# Calculated defect formation energy, density of states near the Fermi level and maximum shift of a host atom for point defects in crystals that contain carbon

The 8 point defects in crystals that contain carbon in the table come with their defect formation energy, density of states near the Fermi level and maximum shift of a host atom. These are r2SCAN results from the unnamed code.

| crystal | crystal structure | defect | defect formation energy (eV) | DOS within 0.4 eV of the Fermi level (states/eV per atom) | max. shift of a host atom (Å) |
|---|---|---|---|---|---|
| Zr2InC | P6_3/mmc | C vacancy, cell of 31 atoms | 3.5 | 0.372 | 0.1 |
| La2C3 | I-43d | C vacancy, cell of 39 atoms | 0.4 | 0.514 | 0.4 |
| Zr3CN | R-3 | C-on-N antisite, cell of 30 atoms | 2.0 | 0.587 | 0.0 |
| Zr4CN3 | Pmmm | N interstitial, cell of 33 atoms | 2.5 | 0.265 | 0.2 |
| Ti3Ta3Al2C4 | P3m1 | C interstitial, cell of 49 atoms | 0.8 | 0.334 | 0.2 |
| Si9GeC2 | Cm | Si vacancy (site 9 of 9), cell of 23 atoms | 2.6 | 0.203 | 0.5 |
| Si4Ge3C | P-43m | Ge-on-C antisite, cell of 32 atoms | -1.6 | 0.031 | 0.4 |
| TaSi3C4 | Cm | C vacancy (site 3 of 4), cell of 23 atoms | -1.1 | 0.260 | 1.5 |

On the whole, the maximum shift of a host atom is smaller in crystals whose density of states near the Fermi level is higher. The C vacancy in La2C3 breaks the pattern when set beside the N interstitial in Zr4CN3. Its density of states near the Fermi level is higher (0.514 states/eV per atom against 0.265 states/eV per atom). Its maximum shift of a host atom, however, is larger (0.4 Å against 0.2 Å). The comparison of the C vacancy in TaSi3C4 with the Ge-on-C antisite in Si4Ge3C gives one more exception. Here the C vacancy in TaSi3C4 has the higher density of states near the Fermi level of the two, at 0.260 states/eV per atom compared with 0.031 states/eV per atom. But the C vacancy in TaSi3C4 has a larger maximum shift of a host atom, at 1.5 Å compared with 0.4 Å for the Ge-on-C antisite in Si4Ge3C. The N interstitial in Zr4CN3 and the C vacancy in TaSi3C4 have nearly the same density of states near the Fermi level, 0.265 states/eV per atom and 0.260 states/eV per atom. Their maximum shift of a host atom differs clearly: 0.2 Å against 1.5 Å. All defects here carry no charge. The energies assume atoms are exchanged with the pure elements.